# Crystals of space group R-3 that contain sulfur compared by maximum zone-centre phonon frequency without LO shift and elastic constant C13

Calculations with PET-OMAD-S in UPET 0.3.1 supplied the maximum zone-centre phonon frequency without LO shift and elastic constant C13 shown for the 8 crystals of space group R-3 that contain sulfur in this table.

| crystal | max. phonon at Γ, no LO shift (cm⁻¹) | C13 (GPa) |
|---|---|---|
| MgTiS3 | 351.09 | 54.94 |
| MgGeS3 | 366.72 | 46.38 |
| MgSiS3 | 465.30 | 47.46 |
| Li6InAuS4 | 420.44 | 16.21 |
| AlInS3 | 375.53 | 54.24 |
| InAg6AuS4 | 273.00 | 59.79 |
| La2WS6 | 367.36 | 15.82 |
| La2ZnNiS6 | 320.98 | 56.58 |

Of the crystals in the table, InAg6AuS4 has the highest elastic constant C13, at 59.79 GPa, and La2WS6 has the lowest, at 15.82 GPa. Crystals with a higher elastic constant C13 tend to have a lower maximum zone-centre phonon frequency without LO shift, though the trend is not strict. Not every pair follows it, however. For MgSiS3 the elastic constant C13 is 47.46 GPa and for La2WS6 it is 15.82 GPa, so MgSiS3 has the higher elastic constant C13, but its maximum zone-centre phonon frequency without LO shift of 465.30 cm⁻¹ is higher than the 367.36 cm⁻¹ found for La2WS6. Another departure from the trend appears with AlInS3 and MgGeS3. Although the elastic constant C13 of AlInS3 is higher (54.24 GPa compared with 46.38 GPa for MgGeS3), its maximum zone-centre phonon frequency without LO shift (375.53 cm⁻¹) is higher than that of MgGeS3 (366.72 cm⁻¹).